Computed mean nearest-neighbour distance and work function across sheets that contain tellurium

The table below lists the mean nearest-neighbour distance and work function of 14 sheets that contain tellurium, all calculated with r2SCAN in VASP 6.6.1.

```json
[
  {"crystal": "ZrSnTe2S2", "mean nearest-neighbour distance (Å)": 2.69, "work function (eV)": 5.54},
  {"crystal": "HfSn2Te4Se2", "mean nearest-neighbour distance (Å)": 2.80, "work function (eV)": 5.43},
  {"crystal": "HfVTe2S2", "mean nearest-neighbour distance (Å)": 2.56, "work function (eV)": 5.39},
  {"crystal": "HfMoTe4", "mean nearest-neighbour distance (Å)": 2.78, "work function (eV)": 5.37},
  {"crystal": "NbW3Te2Se4S2", "mean nearest-neighbour distance (Å)": 2.51, "work function (eV)": 5.36},
  {"crystal": "NbTeSe", "mean nearest-neighbour distance (Å)": 2.67, "work function (eV)": 5.32},
  {"crystal": "Nb3WTe8", "mean nearest-neighbour distance (Å)": 2.76, "work function (eV)": 5.21},
  {"crystal": "TaMo3Te8", "mean nearest-neighbour distance (Å)": 2.74, "work function (eV)": 5.07},
  {"crystal": "TiTe2", "mean nearest-neighbour distance (Å)": 2.78, "work function (eV)": 4.96},
  {"crystal": "ZrNbTe2S2", "mean nearest-neighbour distance (Å)": 2.62, "work function (eV)": 4.88},
  {"crystal": "ZrSiTe", "mean nearest-neighbour distance (Å)": 2.79, "work function (eV)": 4.83},
  {"crystal": "V2PTe2", "mean nearest-neighbour distance (Å)": 2.50, "work function (eV)": 4.63},
  {"crystal": "Ta3Te4S2", "mean nearest-neighbour distance (Å)": 2.60, "work function (eV)": 4.54},
  {"crystal": "ReWTe4", "mean nearest-neighbour distance (Å)": 2.69, "work function (eV)": 4.54}
]
```

With 2.80 Å, HfSn2Te4Se2 shows the largest mean nearest-neighbour distance of the set, whereas V2PTe2, at 2.50 Å, shows the smallest mean nearest-neighbour distance. Within this set, the mean nearest-neighbour distance and the work function do not follow each other in any clear way.